### A table of lattice parameter a, density of states near the Fermi level and Fermi velocity for crystals with the Heusler structure

The lattice parameter a, density of states near the Fermi level and Fermi velocity shown below were not measured but calculated, with r2SCAN in VASP, for 12 crystals with the Heusler structure.

```
crystal  a (Å)  DOS within 0.2 eV of the Fermi level (states/eV per atom)  mean Fermi velocity (×10⁵ m/s)
MgGaNi2  5.849                                                        0.6                             5.4
NbAlNi2  5.945                                                        0.6                             3.4
TiAlCu2  5.983                                                        0.4                             5.2
LiGa2Pt  6.104                                                        0.2                            11.1
HfAlCu2  6.153                                                        0.3                             8.3
LiIr2Sn  6.171                                                        0.2                            10.3
ZrAlCu2  6.204                                                        0.3                             7.7
Li2InCu  6.239                                                        0.3                            11.1
ZrNi2Sn  6.265                                                        0.5                             3.9
NiAu2Sn  6.463                                                        0.5                             6.5
LiInAg2  6.574                                                        0.3                            13.0
LuPd2Sn  6.672                                                        0.4                             6.1
```

Of all the crystals listed, LiInAg2 has the highest Fermi velocity (13.0 ×10⁵ m/s) and NbAlNi2 the lowest (3.4 ×10⁵ m/s). In most cases, the crystal with the higher Fermi velocity of a pair is also the one whose density of states near the Fermi level is lower, so one property tends to fall as the other rises. Not every pair follows the trend, however. LiInAg2 has a higher Fermi velocity than LiIr2Sn, with 13.0 ×10⁵ m/s compared with 10.3 ×10⁵ m/s, but its density of states near the Fermi level of 0.3 states/eV per atom is higher than the 0.2 states/eV per atom of LiIr2Sn.